## Computed values of net spin moment per atom and volume per atom for crystals of space group C2/c that contain oxygen

Below are 8 crystals of space group C2/c that contain oxygen with their net spin moment per atom and volume per atom. All values are calculated, with PBE+U in VASP.

| crystal | net moment per atom (μB) | volume per atom (Å³) |
|---|---|---|
| K2Zn2CoO4 | 0.0 | 15.2 |
| Cs2Rb2Co2O5 | 0.0 | 21.7 |
| Ca3MnInO6 | 0.4 | 12.8 |
| SrV4O7 | 0.7 | 15.9 |
| Li2V3WO8 | 0.1 | 11.3 |
| MnCr2FeO6 | 0.3 | 11.4 |
| MnTlGe2O6 | 0.4 | 13.8 |
| Ta2Zn2CrO8 | 0.0 | 12.0 |

Knowing the net spin moment per atom of a crystal in this table tells little about its volume per atom.